Here are 9 crystals that contain carbon. We calculated their Young's modulus, mean nearest-neighbour distance, bulk modulus and density with SevenNet-0, using SevenNet.

```
crystal    structure  Young's modulus (GPa)  mean nearest-neighbour distance (Å)  bulk modulus (GPa)  density (g/cm³)
Ag2CS3        Cmc2_1                     20                                 1.97                  23              4.3
Si6Ge3C           Cm                     93                                 2.21                  77              3.5
TaSnC2          P3m1                    117                                 2.13                 160              8.8
HfSiC2        P6_3mc                    183                                 1.94                 193              7.5
ScZrC2          R-3m                    299                                 2.35                 205              5.0
TaC         P6_3/mmc                    136                                 2.13                 238             12.2
Hf4C3N         Pm-3m                    363                                 2.31                 257             12.9
W5MoSi3C3       P31m                    203                                 2.30                 264             12.3
TaVCN           P3m1                    246                                 2.14                 287             10.3
```

For the density, the two ends are Hf4C3N at 12.9 g/cm³ and Si6Ge3C at 3.5 g/cm³. Put the density next to the bulk modulus. Mostly, when one goes up, so does the other. Here's an exception. The density of TaSnC2, 8.8 g/cm³, is higher than the 5.0 g/cm³ of ScZrC2. Even so, the bulk modulus of TaSnC2 is lower: 160 GPa, where ScZrC2 has 205 GPa.